## Table of volume per atom, bulk modulus and Young's modulus for crystals that contain silicon

The table lists the volume per atom, bulk modulus and Young's modulus of 16 crystals that contain silicon, calculated with MACE-MPA-0 in MACE 0.3.16.

| crystal | structure | volume per atom (Å³) | bulk modulus (GPa) | Young's modulus (GPa) |
|---|---|---|---|---|
| Si2GeSnO8 | P-1 | 9.493 | 233.09 | 362 |
| GeSiO3 | cubic perovskite | 9.522 | 246.46 | 298 |
| Li8SiSnO8 | Amm2 | 10.290 | 82.53 | 118 |
| Na2Ga2Si3GeO12 | P1 | 11.177 | 106.52 | 149 |
| Mg2SiGeN4 | P2_1 | 11.521 | 154.76 | 229 |
| Ti2W3SiC6 | P-62m | 11.733 | 216.21 | 89 |
| Si3CO8 | C2 | 12.335 | 33.08 | 98 |
| TiTa2SiC2 | P-3m1 | 12.707 | 185.08 | 167 |
| Si2C | I-4m2 | 13.028 | 142.76 | 185 |
| CoWMo2Si8 | Immm | 13.175 | 225.62 | 322 |
| WMo3Si8 | Immm | 13.557 | 262.06 | 443 |
| Co2Si2Ge | I4/mmm | 13.991 | 122.78 | 97 |
| TiNbSi4 | F222 | 14.496 | 182.79 | 299 |
| HfTaSi4 | P2/c | 15.251 | 184.44 | 274 |
| ZrTaSi | Pnma | 17.859 | 163.11 | 247 |
| SrLaSi4 | P2/c | 22.031 | 67.87 | 87 |

Crystals with a higher Young's modulus generally have a higher bulk modulus as well. Si2C has a higher Young's modulus than Ti2W3SiC6 (185 GPa against 89 GPa), yet its bulk modulus is lower, at 142.76 GPa against 216.21 GPa. Of all entries, the highest Young's modulus belongs to WMo3Si8 (443 GPa) and the lowest Young's modulus to SrLaSi4 (87 GPa). The mean Young's modulus is 135 GPa for the 4 crystals that contain carbon and 244 GPa for all other crystals in the table.